Worked example: band gap, mean nearest-neighbour distance, net spin moment per atom and density of crystals that contain cadmium

A table of 8 crystals that contain cadmium is given below, with the band gap, mean nearest-neighbour distance, net spin moment per atom and density of each. These quantities were computed with PBEsol, and VASP was used for the calculations.

\begin{tabular}{lrrrr}
\hline
crystal & band gap (eV) & mean nearest-neighbour distance (Å) & net moment per atom (μB) & density (g/cm³) \\
\hline
MnZnCdTe3 (Imm2) & 0.3 & 2.6871 & 0.8 & 5.5 \\
MnCd3As2I2 (P3m1) & 0.0 & 2.6114 & 0.6 & 5.2 \\
Cr4CdFeS8 (F-43m) & 0.0 & 2.3475 & 1.1 & 4.2 \\
ErYCdHg (F-43m) & 0.0 & 3.1851 & 0.6 & 9.5 \\
GdCd (CsCl type) & 0.0 & 3.2161 & 3.8 & 8.7 \\
LuVCd (Fmm2) & 0.0 & 2.8987 & 0.0 & 9.2 \\
Mn2Cd2O7 (Fd-3m) & 0.0 & 1.9220 & 0.4 & 6.4 \\
Mg2CdFeO4 (P4/mmm) & 0.0 & 2.1140 & 0.4 & 5.0 \\
\hline
\end{tabular}

As a rule, crystals with a higher density are seen to have a larger mean nearest-neighbour distance as well, although there are exceptions. The trend does not hold everywhere. Compared with MnCd3As2I2, Mn2Cd2O7 has a higher density (6.4 g/cm³ against 5.2 g/cm³), but its mean nearest-neighbour distance is smaller (1.9220 Å against 2.6114 Å). The smallest mean nearest-neighbour distance in this set, 1.9220 Å, belongs to Mn2Cd2O7, and the largest mean nearest-neighbour distance, 3.2161 Å, belongs to GdCd.